# Point defects in crystals that contain cadmium, calculated outward shift of the neighbours, maximum gap near the Fermi level, maximum shift of a host atom and defect formation energy

Given below: outward shift of the neighbours, maximum gap near the Fermi level, maximum shift of a host atom and defect formation energy of 7 point defects in crystals that contain cadmium. All values were calculated with r2SCAN+D4, using the unnamed code.

```
crystal	crystal structure	defect	mean outward shift of neighbours (Å)	max. gap near the Fermi level (eV)	max. shift of a host atom (Å)	defect formation energy (eV)
MgCdSe2	R3m	Se vacancy (next to 3 Cd and 1 Mg), cell of 27 atoms	-0.344	2.15	0.64	3.1
CdSbS2Br	C2/m	Br vacancy, cell of 29 atoms	0.291	1.82	0.29	3.1
MgCd5S6	P3m1	Cd vacancy (site 5 of 5), cell of 47 atoms	-0.111	1.84	0.22	4.8
Zn2Cd2SeS3	P3m1	Cd-on-Zn antisite (site 3 of 4), cell of 48 atoms	0.161	1.37	0.17	0.2
MgZn3Cd2O6	Cm	Cd vacancy (site 1 of 2), cell of 35 atoms	0.029	1.01	0.16	5.4
MgZnCdTe3	P3m1	Zn-on-Cd antisite, cell of 24 atoms	-0.139	1.63	0.15	0.0
Cd2SeS	I-42d	Se-on-S antisite, cell of 40 atoms	0.088	1.28	0.09	0.2
```

The maximum shift of a host atom tends to be larger where the maximum gap near the Fermi level is larger. This does not hold for the Cd vacancy in MgCd5S6 and the Br vacancy in CdSbS2Br. The maximum gap near the Fermi level of the Cd vacancy in MgCd5S6, 1.84 eV, exceeds the 1.82 eV of the Br vacancy in CdSbS2Br, but the maximum shift of a host atom of the Cd vacancy in MgCd5S6 is smaller: 0.22 Å against 0.29 Å.

Of the crystals, 3 contain zinc. Their mean maximum gap near the Fermi level is 1.34 eV, against 1.77 eV for the others. The maximum gap near the Fermi level is largest for the Se vacancy in MgCdSe2 (2.15 eV) and smallest for the Cd vacancy in MgZn3Cd2O6 (1.01 eV). The defects are neutral, and their energies are for atoms exchanged with the pure elements.